For 10 crystals of space group P6_3/mmc I computed mean nearest-neighbour distance, minimum optical phonon frequency and bulk modulus at the HSE06 level in the unnamed code. The table gives the values. The mean atomic mass is given by the formula and was not part of the calculations.

\begin{tabular}{lrrrr}
\hline
crystal & mean nearest-neighbour distance (Å) & mean atomic mass (u) & min. optical phonon at Γ (cm⁻¹) & bulk modulus (GPa) \\
\hline
ZnWN2 & 2.1274 & 69.3 & 56 & 297 \\
SrIrAs & 2.7120 & 118.3 & 50 & 91 \\
Ta2Al3Pt & 2.6257 & 106.3 & 84 & 193 \\
Ti2In & 2.7632 & 70.2 & 70 & 119 \\
Ta2Al3Ni & 2.5744 & 83.6 & 116 & 181 \\
LuTaN2 & 2.2458 & 96.0 & 89 & 279 \\
Ta2Al3Rh & 2.6091 & 91.0 & 76 & 191 \\
YTaN2 & 2.2611 & 74.5 & 100 & 268 \\
Fe3As & 2.5477 & 60.6 & 97 & 130 \\
CdWN2 & 2.1877 & 81.1 & 45 & 246 \\
\hline
\end{tabular}

I find the highest bulk modulus for ZnWN2 (297 GPa) and the lowest for SrIrAs (91 GPa). Sorting by mean nearest-neighbour distance shows a tendency: the crystals with a larger mean nearest-neighbour distance mostly have a lower bulk modulus. This does not hold for Ta2Al3Pt and Fe3As. Although Ta2Al3Pt has the larger mean nearest-neighbour distance (2.6257 Å against 2.5477 Å), its bulk modulus of 193 GPa is higher than that of Fe3As, 130 GPa. Among the entries, 4 crystals contain nitrogen. Their mean bulk modulus comes to 272 GPa, while the remaining crystals give 151 GPa.